# The defect formation energy and outward shift of the neighbours of point defects in crystals that contain tin

This table holds calculated defect formation energy and outward shift of the neighbours for 18 point defects in crystals that contain tin. The method was PBEsol, run in GPAW.

```
crystal     crystal structure                                                             defect  defect formation energy (eV)  mean outward shift of neighbours (Å)
Si3SnO8                  Cmmm                         O vacancy (next to 3 Si), cell of 23 atoms                          6.19                                  0.00
Si2SnC3                  P3m1                   C-on-Si antisite (site 2 of 2), cell of 54 atoms                          4.60                                 -0.22
Ti2SnCN2                 P3m1                         N vacancy (next to 6 Ti), cell of 23 atoms                          3.89                                  0.08
Si6GeSn2C7               P3m1                          C vacancy (site 7 of 7), cell of 47 atoms                          3.66                                 -0.06
Hf2Sn2SeS7                 Cm                                Sn-on-Hf antisite, cell of 24 atoms                          3.24                                  0.02
SnPbSe2                P4/mmm                                Se-on-Pb antisite, cell of 32 atoms                          2.31                                 -0.07
SiGe2Sn                 P-4m2                                       Si vacancy, cell of 31 atoms                          2.11                                 -0.41
SnPbTeS                   R3m                                        S vacancy, cell of 27 atoms                          1.96                                 -0.08
Si3Ge4Sn                 Pmm2               Ge vacancy (next to 2 Si and 2 Sn), cell of 31 atoms                          1.94                                 -0.37
Sn3Se4S2                    –  Se-on-Sn antisite (next to 4 S and 2 Se), sheet, cell of 27 atoms                          1.86                                 -0.04
Si2GeSn                  Pmm2                         Sn vacancy (site 1 of 2), cell of 23 atoms                          1.76                                 -0.77
GeSn                     P3m1                        Sn vacancy (next to 4 Ge), cell of 31 atoms                          1.63                                 -0.72
Ge7Sn                    Amm2                         Ge vacancy (site 2 of 5), cell of 31 atoms                          1.61                                 -0.46
Nb6InSn                  Pm-3                                In-on-Sn antisite, cell of 32 atoms                          0.82                                  0.01
Ge3Sn                  P6_3mc        Sn-on-Ge antisite (next to 1 Ge and 3 Sn), cell of 32 atoms                          0.19                                  0.11
SiGe5Sn2                  R3m                         Ge vacancy (site 1 of 5), cell of 31 atoms                         -0.06                                 -0.55
Si2GeSnC2                P3m1                                 C-on-Ge antisite, cell of 24 atoms                         -0.11                                 -0.26
SnBiSbTe4                   –                         Bi-on-Sb antisite, sheet, cell of 28 atoms                         -0.25                                  0.06
```

The defect formation energy is highest for the O vacancy in Si3SnO8 and lowest for the Bi-on-Sb antisite in SnBiSbTe4. The values are 6.19 eV and -0.25 eV. No clear trend links the outward shift of the neighbours to the defect formation energy in these crystals.